Poisson's ratio, bulk modulus and elastic constant C11 of crystals that contain tellurium

For 10 crystals that contain tellurium, the Poisson's ratio, bulk modulus and elastic constant C11 were calculated at the PET-OMAD-S level using UPET. The results are collected in the following table.

```
crystal       structure  Poisson's ratio  bulk modulus (GPa)  C11 (GPa)
Cu3SbTe4          P-43m             0.37                  48         62
LaTe          rock salt             0.41                  78        164
RbLuTe2            R-3m             0.27                  28         46
CdHg3TeS3          P3m1             0.39                  52         68
NaLiSc2Te4       P4/mmm             0.26                  50        104
Be5CdTe6           P31m             0.27                  54         97
BaPdTe           I4_1md             0.32                  55         83
Mg3Te2Se           P3m1             0.36                  37         56
MgTe        zinc blende             0.40                  40         47
NaSc2CuTe4       P4/mmm             0.30                  56        116
```

Knowing the bulk modulus of a crystal in this table says little about its Poisson's ratio. At one end of the Poisson's ratio range stands LaTe with 0.41. At the other end stands NaLiSc2Te4 with 0.26.